## Results for crystals of four elements: elastic constant C11, band gap, maximum zone-centre phonon frequency without LO shift and mean nearest-neighbour distance

Calculations were carried out with the unnamed plane-wave code at the PBE level for 16 crystals of four elements. The elastic constant C11, band gap, maximum zone-centre phonon frequency without LO shift and mean nearest-neighbour distance obtained are listed below.

| crystal | structure | C11 (GPa) | band gap (eV) | max. phonon at Γ, no LO shift (cm⁻¹) | mean nearest-neighbour distance (Å) |
|---|---|---|---|---|---|
| Li2TaNbO6 | P4/m | 237.45 | 2.06 | 855 | 2.0648 |
| CdHg2Te2Se | P3m1 | 58.63 | 0.00 | 148 | 2.7911 |
| Li2MnCoP2 | P-4m2 | 170.61 | 0.00 | 412 | 2.3540 |
| Zn4SiGeO8 | I-4 | 156.32 | 2.23 | 850 | 1.7922 |
| NaLiSc2Te4 | P4/mmm | 88.45 | 0.00 | 246 | 2.9253 |
| In2BSb2P | P3m1 | 78.28 | 0.00 | 496 | 2.4581 |
| Zn2Cd2SeS3 | P3m1 | 81.82 | 0.65 | 311 | 2.4459 |
| GaIn2SbAs2 | P-3m1 | 79.94 | 0.00 | 136 | 2.8334 |
| Sr2MgBiO6 | Fm-3m | 196.72 | 0.00 | 677 | 2.2238 |
| MgZnCdTe3 | P3m1 | 58.90 | 0.97 | 256 | 2.7592 |
| Lu2Sc6CN | Fm-3m | 108.01 | 0.00 | 321 | 2.5011 |
| Zn6Te2SeS3 | P31m | 91.76 | 0.67 | 284 | 2.4257 |
| Sr2TiPbO6 | P4/mmm | 253.89 | 0.22 | 727 | 2.1618 |
| ScGaCu2O4 | P-3m1 | 200.37 | 0.88 | 713 | 1.9065 |
| AlGaIn2Se6 | R3 | 98.91 | 0.00 | 262 | 2.6109 |
| LiLaTi2O6 | P4/mmm | 321.47 | 2.02 | 771 | 2.0897 |

The extremes of the elastic constant C11 are given by LiLaTi2O6 with 321.47 GPa at the upper end and by CdHg2Te2Se with 58.63 GPa at the lower end. A tendency is observed for the maximum zone-centre phonon frequency without LO shift to be higher where the elastic constant C11 is higher. A departure from this tendency is seen for AlGaIn2Se6 and In2BSb2P. Although the elastic constant C11 of AlGaIn2Se6 (98.91 GPa) is higher than that of In2BSb2P (78.28 GPa), its maximum zone-centre phonon frequency without LO shift is lower, at 262 cm⁻¹ against 496 cm⁻¹. Averaged over the 6 crystals that contain oxygen, the elastic constant C11 is 227.70 GPa. For the remaining crystals, the average is 91.53 GPa. Whether all of these crystals can be made is not shown by calculations of this kind, and some of them exist only on paper.